**Calculated band gaps for crystals that contain chlorine**

Below you find the band gaps for 7 crystals that contain chlorine. The numbers are calculated values. We used G0W0@PBEsol in VASP 6.6.1. We did not relax the structures with the same method. That step was done with PBE+D3(BJ). The mean atomic mass is not a calculated result. It follows from the formula.

| crystal | band gap (eV) | mean atomic mass (u) |
|---|---|---|
| TiCl4 (P2/c) | 4.77 | 38 |
| Ti2BrN2Cl (Pmm2) | 1.60 | 40 |
| BeBrCl (Ima2) | 8.26 | 41 |
| TiAsCl (P3m1) | 0.72 | 53 |
| YTeCl (P6_3mc) | 2.38 | 84 |
| Ag2ICl (P4mm) | 2.23 | 95 |
| Au2BrCl (I-4m2) | 2.24 | 127 |

The largest band gap belongs to BeBrCl (8.26 eV). The smallest band gap belongs to TiAsCl (0.72 eV). Sort the crystals by the mean atomic mass, and the band gap shows no clear pattern.